**Calculated band gaps of crystals of space group P-3m1**

For 7 crystals of space group P-3m1 we list here the band gaps, which were obtained from calculations with revTPSS, carried out in VASP. The crystal structures used here had been relaxed beforehand with r2SCAN+rVV10. Of the quantities in the table, only the mean atomic mass is not a calculated result, being given by the formula of each crystal.

| crystal | mean atomic mass (u) | band gap (eV) |
|---|---|---|
| CaH2O2 | 14.82 | 4.54 |
| Ga2Ge2Te5 | 102.52 | 0.00 |
| Ge2Bi2Te5 | 133.47 | 0.71 |
| Ge2Sb2Te5 | 114.09 | 0.00 |
| MgH2O2 | 11.66 | 4.76 |
| CdH2O2 | 29.28 | 1.74 |
| MnH2O2 | 17.79 | 0.54 |

The band gap broadly moves against the mean atomic mass, so that crystals whose mean atomic mass is higher tend to have a band gap that is smaller. A departure from this tendency is seen for Ge2Bi2Te5 and Ga2Ge2Te5. Of the two, Ge2Bi2Te5 has the higher mean atomic mass, 133.47 u compared with 102.52 u, whereas its band gap, 0.71 eV, is larger than the 0.00 eV of Ga2Ge2Te5. Among the 3 crystals that contain germanium, the band gap is 0.24 eV on average, while the remaining crystals give a mean of 2.90 eV.